We calculate the volume per atom and formation energy of 7 crystals of four elements with PBE, using VASP, and collect the results below. The calculations do not produce the mean atomic mass. The formula determines it. The densities here are likely slightly low, because PBE usually gives volumes slightly larger than measured ones.

\begin{tabular}{lrrrr}
\hline
crystal & structure & volume per atom (Å³) & mean atomic mass (u) & formation energy (eV/atom) \\
\hline
YInPdO4 & I4mm & 12.88 & 53 & -1.75 \\
Mg3Zn2CdO6 & Cm & 12.99 & 34 & -1.96 \\
HfTaV2Si4 & Pmmm & 14.94 & 72 & -0.28 \\
HfTi2V2Si3 & Pmmm & 14.96 & 58 & -0.38 \\
Tm2FeCo3Ge4 & P-4m2 & 15.64 & 86 & -0.56 \\
Lu3Cd8Ni3Pt & Fm-3m & 19.53 & 120 & -0.27 \\
InBSbAs & P3m1 & 23.70 & 81 & 0.24 \\
\hline
\end{tabular}

A higher formation energy usually goes with a larger volume per atom in this set. The trend fails for HfTaV2Si4 against Tm2FeCo3Ge4: HfTaV2Si4 leads in formation energy (-0.28 eV/atom against -0.56 eV/atom), but its volume per atom is smaller (14.94 Å³ against 15.64 Å³).